The table gives density and volume per atom of 10 crystals that contain tellurium. These are calculated values, obtained with PBEsol in the unnamed plane-wave code. The mean atomic mass is not a calculated result. It follows from the formula.

<table>
<tr><th>crystal</th><th>structure</th><th>density (g/cm³)</th><th>volume per atom (Å³)</th><th>mean atomic mass (u)</th></tr>
<tr><td>FeRuTeC</td><td>Pmn2_1</td><td>8.4</td><td>14.66</td><td>74</td></tr>
<tr><td>AgInTe2</td><td>C2/m</td><td>7.6</td><td>26.05</td><td>119</td></tr>
<tr><td>Zn5TeSeS3</td><td>P1</td><td>4.9</td><td>21.36</td><td>63</td></tr>
<tr><td>GaIn3Te4</td><td>Cmmm</td><td>6.8</td><td>28.07</td><td>116</td></tr>
<tr><td>Pb4Te2SeS</td><td>P4/mmm</td><td>8.1</td><td>30.46</td><td>149</td></tr>
<tr><td>Mg4Te3Se</td><td>Pm-3m</td><td>4.7</td><td>24.47</td><td>70</td></tr>
<tr><td>SrCoTeO</td><td>Cmcm</td><td>5.8</td><td>20.72</td><td>73</td></tr>
<tr><td>MgZnTe2</td><td>R3m</td><td>4.7</td><td>30.56</td><td>86</td></tr>
<tr><td>HgPb3Te3S</td><td>Pmm2</td><td>8.2</td><td>31.21</td><td>155</td></tr>
<tr><td>Sn3Pb3TeSe2S3</td><td>Cm</td><td>7.0</td><td>26.70</td><td>113</td></tr>
</table>

HgPb3Te3S has the largest volume per atom in the table, at 31.21 Å³. FeRuTeC has the smallest, at 14.66 Å³. In most cases, a higher mean atomic mass goes with a larger volume per atom.

The trend fails for AgInTe2 and MgZnTe2. Of the two, AgInTe2 has the higher mean atomic mass, at 119 u against 86 u. Yet its volume per atom of 26.05 Å³ is smaller than the 30.56 Å³ of MgZnTe2. For crystals that contain lead (3 of them), the average volume per atom is 29.46 Å³. For the others it is 23.70 Å³.